Values of density, band gap and lattice parameter a for 8 crystals of space group Amm2 that contain zinc are given below. They were computed with GPAW using PBE. Mean atomic mass is derived from the formula, not from the calculations. Band gaps calculated with PBE are usually smaller than measured ones.

| crystal | density (g/cm³) | band gap (eV) | mean atomic mass (u) | a (Å) |
|---|---|---|---|---|
| CaZn3O4 | 4.4 | 1.2 | 37.53 | 3.4032 |
| Nb3Zn4W3 | 11.5 | 0.0 | 109.18 | 3.4270 |
| Ta3Nb3Zn4 | 10.8 | 0.0 | 108.31 | 3.4725 |
| Zn3AlPt3Pb | 12.5 | 0.0 | 126.95 | 3.6015 |
| MgZn3S4 | 3.5 | 2.2 | 43.59 | 3.8920 |
| Ca2ZnPt | 5.7 | 0.0 | 85.15 | 4.3463 |
| Zn3CdTe4 | 5.5 | 0.8 | 102.37 | 4.4322 |
| Zn2TeSe | 6.0 | 0.0 | 84.33 | 5.2327 |

The values of lattice parameter a give no clear indication of density here. Similar lattice parameter a does not imply similar density: CaZn3O4 has 3.4032 Å and 4.4 g/cm³, Nb3Zn4W3 has 3.4270 Å and 11.5 g/cm³. Of all entries, Zn2TeSe has the largest lattice parameter a, at 5.2327 Å, and CaZn3O4 the smallest, at 3.4032 Å.